The density and mean nearest-neighbour distance of 16 crystals of space group Pc were calculated with r2SCAN by means of the unnamed code. The values are reported in the table below. No calculation enters the mean atomic mass, which is fixed by the formula of each crystal.

\begin{tabular}{lrrr}
\hline
crystal & mean atomic mass (u) & density (g/cm³) & mean nearest-neighbour distance (Å) \\
\hline
La2ZnAg2Sn & 112.94 & 7.469 & 2.83 \\
Ga2CuAgTe3Se & 96.58 & 5.794 & 2.52 \\
TaNbP2 & 83.95 & 8.795 & 2.53 \\
Cd2Sn2AsP3 & 78.76 & 4.969 & 2.52 \\
LuTaO4 & 69.99 & 9.598 & 1.95 \\
Si3Ge3Sn2 & 67.45 & 4.555 & 2.46 \\
WMoO4 & 57.30 & 8.628 & 1.98 \\
ZrWO4 & 56.51 & 8.490 & 2.04 \\
Y3InO6 & 47.75 & 5.824 & 2.20 \\
TaBiP4O10 & 42.11 & 4.738 & 1.67 \\
Mg2GeSnN4 & 37.00 & 4.793 & 1.96 \\
TaSbP4O10 & 36.66 & 4.169 & 1.66 \\
SnSiO4 & 35.13 & 3.544 & 1.73 \\
ZrTiO4 & 33.85 & 5.129 & 1.91 \\
TaAsP4O10 & 33.73 & 3.899 & 1.64 \\
Mg2SiSnN4 & 31.43 & 4.277 & 1.90 \\
\hline
\end{tabular}

The highest density in the table is found for LuTaO4 (9.598 g/cm³), and the lowest density for SnSiO4 (3.544 g/cm³). A tendency is seen for the mean atomic mass to increase with the density: crystals with a higher density mostly show a higher mean atomic mass. An exception is provided by LuTaO4 and La2ZnAg2Sn. The density is higher for LuTaO4, at 9.598 g/cm³ compared with 7.469 g/cm³, yet the mean atomic mass of LuTaO4 is lower, at 69.99 u compared with 112.94 u. Despite the heavier atoms of La2ZnAg2Sn, its density is lower than that of LuTaO4. This follows wholly from the larger volume per atom of La2ZnAg2Sn, which is 25.11 Å³, compared with 12.11 Å³ for LuTaO4. Although Ga2CuAgTe3Se and Y3InO6 hardly differ in the density, at 5.794 g/cm³ and 5.824 g/cm³, a clear difference is seen in the mean atomic mass, at 96.58 u and 47.75 u. The mean density is 4.125 g/cm³ among the 3 crystals that contain silicon and 6.330 g/cm³ among the remaining ones.